Table of minimum direct gaps for crystals with the zinc-blende structure

I ran HSE06 calculations in PySCF for 6 crystals with the zinc-blende structure, and the table collects the resulting minimum direct gaps. The atomic positions and cell shapes were taken from a prior LDA relaxation. The average atomic mass is just a consequence of the composition, so it is not an output of the calculations.

```
crystal  mean atomic mass (u)  minimum direct gap (eV)
InSb                    118.3                      0.4
InN                      64.4                      0.4
InP                      72.9                      1.5
SiGe                     50.4                      2.7
AlAs                     51.0                      3.0
LiF                      13.0                     10.3
```

The minimum direct gap and the mean atomic mass broadly run in opposite directions here. A larger minimum direct gap usually means a lower mean atomic mass, though not in every case. InP and InN are a case where the trend breaks. Although InP has the larger minimum direct gap, at 1.5 eV versus 0.4 eV, its mean atomic mass is higher, at 72.9 u versus 64.4 u.